# Density of states near the Fermi level and minimum optical phonon frequency of crystals of space group I4/mmm

Density of states near the Fermi level and minimum optical phonon frequency of 8 crystals of space group I4/mmm, from PBEsol calculations in VASP 6.6.1.

| crystal | DOS within 0.2 eV of the Fermi level (states/eV per atom) | min. optical phonon at Γ (cm⁻¹) |
|---|---|---|
| YbPd2Pb2 | 0.44 | -60.7 |
| BaHg2As2 | 0.38 | 42.5 |
| InHg2 | 0.35 | 55.8 |
| Au3Sn | 0.25 | 64.2 |
| Ge | 0.44 | 67.8 |
| Zr2Au | 0.53 | 91.8 |
| KO2 | 1.60 | 175.8 |
| Ti3C2N | 0.26 | 257.5 |

The highest minimum optical phonon frequency belongs to Ti3C2N at 257.5 cm⁻¹, the lowest minimum optical phonon frequency to YbPd2Pb2 at -60.7 cm⁻¹. Here, knowing minimum optical phonon frequency says little about density of states near the Fermi level. Any negative frequency in the table represents an imaginary phonon mode, meaning that the structure cannot be stable in this form.